## The density and refractive index of crystals that contain calcium

The table below gives the density and refractive index of 12 crystals that contain calcium. All values come from r2SCAN+D4 calculations carried out in the unnamed plane-wave code.

| crystal | density (g/cm³) | long-wavelength refractive index |
|---|---|---|
| Sr3CaO4 (Pm-3m) | 4.673 | 1.879 |
| CaMg5N4 (C2) | 2.824 | 2.374 |
| CaCl2 (Pnnm) | 2.224 | 1.641 |
| Ca2CdO3 (P-3m1) | 4.979 | 1.997 |
| Ca3N2 (R-3c) | 2.742 | 2.446 |
| SrCa2O3 (Immm) | 3.806 | 1.879 |
| SrCaO2 (P4/mmm) | 4.280 | 1.880 |
| SrCa3O4 (Pm-3m) | 3.859 | 1.879 |
| CaF2 (fluorite) | 3.241 | 1.482 |
| Ca2MgN2 (Cc) | 2.753 | 2.443 |
| Ca2SiO4 (I4/mmm) | 3.892 | 1.871 |
| CaBr2 (Pnnm) | 3.410 | 1.747 |

The data reveal no systematic link between the refractive index and the density. The mean density is 4.248 g/cm³ among the 6 crystals that contain oxygen and 2.866 g/cm³ among the others.